**Computed mean nearest-neighbour distance and surface energy for a set of films with (100) faces**

The table lists the mean nearest-neighbour distance and surface energy of 10 films with (100) faces, calculated with PET-OMAD-S in UPET.

```
crystal       crystal structure    film  mean nearest-neighbour distance (Å)  surface energy (J/m²)
OsB2(100)                  Pmmn   5.7 Å                                 1.86                  2.682
WSiGe(100)                 C2/m   4.0 Å                                 2.56                  1.966
TiCu(100)                  Pnma  10.4 Å                                 2.50                  1.925
WO2(100)                 rutile  12.5 Å                                 1.94                  1.664
TiSi(100)                  Cmmm  14.5 Å                                 2.62                  1.651
Pt2SiGe(100)             Pmn2_1   5.5 Å                                 2.41                  1.511
GaAlAs2(100)              P-4m2   6.1 Å                                 2.45                  0.739
CaAg(100)                  Cmcm   8.1 Å                                 2.93                  0.694
Ca3Hg2(100)              P4/mbm  16.7 Å                                 3.15                  0.655
Sn(100)                  I4/mmm   7.9 Å                                 3.16                  0.588
```

Among the listed crystals, the mean nearest-neighbour distance of Sn(100) is largest and that of OsB2(100) is smallest, with 3.16 Å and 1.86 Å respectively. For most crystals in the table, a larger mean nearest-neighbour distance is accompanied by a lower surface energy. Against this tendency, the surface energy of WSiGe(100) (1.966 J/m²) is higher than that of Pt2SiGe(100) (1.511 J/m²), even though the mean nearest-neighbour distance of WSiGe(100) (2.56 Å) is larger than that of Pt2SiGe(100) (2.41 Å).